**The band gap and formation energy of crystals of space group R3m that contain phosphorus from calculation**

This table holds calculated band gap and formation energy for 18 crystals of space group R3m that contain phosphorus. The calculations used PBE and were run in ABINIT. The mean atomic mass in the table is not a result of the calculations. It follows from the formula of each crystal.

| crystal | band gap (eV) | formation energy (eV/atom) | mean atomic mass (u) |
|---|---|---|---|
| In5Sb2As2P | 0.00 | -0.1539 | 99.84 |
| In4AsP2N | 0.00 | -0.0118 | 76.27 |
| InBSbP | 0.50 | 0.1199 | 69.59 |
| GaIn3P4 | 0.39 | -0.2607 | 67.26 |
| Al4Sb2AsP | 0.41 | -0.3054 | 57.17 |
| Ga3InP4 | 0.87 | -0.3546 | 55.99 |
| AlGa2In2P5 | 0.84 | -0.3617 | 55.09 |
| Al2Ga3As3P2 | 0.91 | -0.4508 | 54.98 |
| Ga4AsP2N | 0.00 | -0.2177 | 53.72 |
| AlInP2 | 1.39 | -0.4068 | 50.94 |
| InBP2 | 0.00 | 0.1547 | 46.89 |
| Al5As3P2 | 1.41 | -0.5399 | 42.16 |
| NaPSeS | 0.63 | -0.3743 | 41.25 |
| Al3InP4 | 1.23 | -0.5120 | 39.96 |
| InB3P4 | 0.00 | -0.1506 | 33.89 |
| Al5AsP4 | 1.33 | -0.6040 | 33.37 |
| Al4AsP2N | 0.00 | -0.5177 | 32.35 |
| B4AsPN2 | 0.00 | -0.0467 | 22.14 |

The band gap and the formation energy tend to move in opposite directions in this set. An exception to this is InBSbP. Its band gap (0.50 eV) is larger than that of Al4AsP2N (0.00 eV), yet its formation energy (0.1199 eV/atom) is higher than the -0.5177 eV/atom of Al4AsP2N. Averaged over the 4 crystals that contain nitrogen, the band gap is 0.00 eV. For the rest it is 0.71 eV.